The density, lattice parameter c, longitudinal speed of sound and volume per atom of 8 crystals of space group P4/mbm were calculated with PBEsol in Quantum ESPRESSO 7.5 and are listed below.

| crystal | density (g/cm³) | c (Å) | longitudinal speed of sound (km/s) | volume per atom (Å³) |
|---|---|---|---|---|
| ScB2C2 | 3.4 | 3.2028 | 10.21 | 8.9 |
| YB2C2 | 4.5 | 3.5079 | 9.01 | 10.0 |
| LiNbO3 | 4.4 | 3.9133 | 8.08 | 11.2 |
| LaB2C2 | 5.4 | 3.9135 | 7.88 | 11.3 |
| SrZrO3 | 5.5 | 4.1689 | 7.17 | 13.7 |
| Zr2WSi2 | 8.4 | 3.7509 | 6.42 | 16.7 |
| Zr2TaSi2 | 8.1 | 3.6950 | 6.31 | 17.2 |
| Zr2NbSi2 | 6.4 | 3.7013 | 7.00 | 17.3 |

The longitudinal speed of sound tends to be lower where the density is higher. YB2C2 and LiNbO3 go against this. YB2C2 has the higher density (4.5 g/cm³ against 4.4 g/cm³), yet its longitudinal speed of sound is higher: 9.01 km/s against 8.08 km/s. In the series ScB2C2 10.21 km/s, YB2C2 9.01 km/s, LaB2C2 7.88 km/s, one element moves down its group, and the longitudinal speed of sound falls at each step. Longitudinal speed of sound: maximum 10.21 km/s (ScB2C2), minimum 6.31 km/s (Zr2TaSi2).